**Longitudinal speed of sound and bulk modulus of crystals of space group Pmm2: calculated values**

Listed below are 9 crystals of space group Pmm2 together with their longitudinal speed of sound and bulk modulus. These quantities were computed with SevenNet-l3i5, and the calculations were run in SevenNet.

```
crystal,longitudinal speed of sound (km/s),bulk modulus (GPa)
Au3Pd3Sn2,3.2,113.92
Ni3Pd3Sn2,4.4,155.17
MnFe2Co5Pd4,5.2,179.31
Sr2ZrSnO6,6.3,134.18
MgZnTeSe,3.9,43.71
InCdAg2,2.8,60.19
VMoN2,8.2,342.37
IrRu11,5.8,317.91
TaMoC2,6.2,233.09
```

The values of the bulk modulus span the interval between 43.71 GPa, found for MgZnTeSe, and 342.37 GPa, found for VMoN2. The longitudinal speed of sound and the bulk modulus vary largely in the same direction: a higher longitudinal speed of sound usually coincides with a higher bulk modulus. Sr2ZrSnO6 and MnFe2Co5Pd4 do not follow the tendency. The longitudinal speed of sound is 6.3 km/s for Sr2ZrSnO6 and 5.2 km/s for MnFe2Co5Pd4, so higher for Sr2ZrSnO6, while the bulk modulus of Sr2ZrSnO6 (134.18 GPa) is lower than that of MnFe2Co5Pd4 (179.31 GPa).

Whether each of these crystals can be made is not settled by calculations of this type, and some have so far been described only on paper.